The maximum atomic spin moments of crystals that contain iron

Calculations with r2SCAN in VASP 6.6.1 gave the maximum atomic spin moments of 9 crystals that contain iron, which are collected in the table below. The structures used here had previously been relaxed with PBE. The column of mean atomic mass followed from the formula alone and was not part of the calculated results.

| crystal | mean atomic mass (u) | max. spin moment of an atom (μB) |
|---|---|---|
| InFeCo2 (P4/mmm) | 72 | 3.01 |
| FeCo2Si (Heusler) | 50 | 3.10 |
| Fe3Ni5PdPt3 (Pm) | 96 | 3.38 |
| FeCo3 (P-3m1) | 58 | 2.78 |
| MnFe2Co3 (Cmmm) | 57 | 3.34 |
| CsFe2Se3 (Cmcm) | 80 | 3.06 |
| Li2Fe3TeO8 (P6_3mc) | 31 | 4.03 |
| CrFe3O6 (R3) | 32 | 4.04 |
| Ta2Fe4O9 (P-3c1) | 49 | 3.68 |

Of the crystals in the table, CrFe3O6 had the largest maximum atomic spin moment, at 4.04 μB, and FeCo3 the smallest, at 2.78 μB. The mean atomic mass and the maximum atomic spin moment generally moved in opposite directions: a higher mean atomic mass mostly went with a smaller maximum atomic spin moment. This tendency did not hold for Fe3Ni5PdPt3 and FeCo3. Although Fe3Ni5PdPt3 had the higher mean atomic mass (96 u against 58 u), its maximum atomic spin moment of 3.38 μB was larger than the 2.78 μB of FeCo3. A mean maximum atomic spin moment of 3.92 μB was found for the 3 crystals that contain oxygen, against 3.11 μB for the rest. The crystals FeCo3 and MnFe2Co3 had nearly the same mean atomic mass (58 u and 57 u) but clearly different values of maximum atomic spin moment (2.78 μB and 3.34 μB).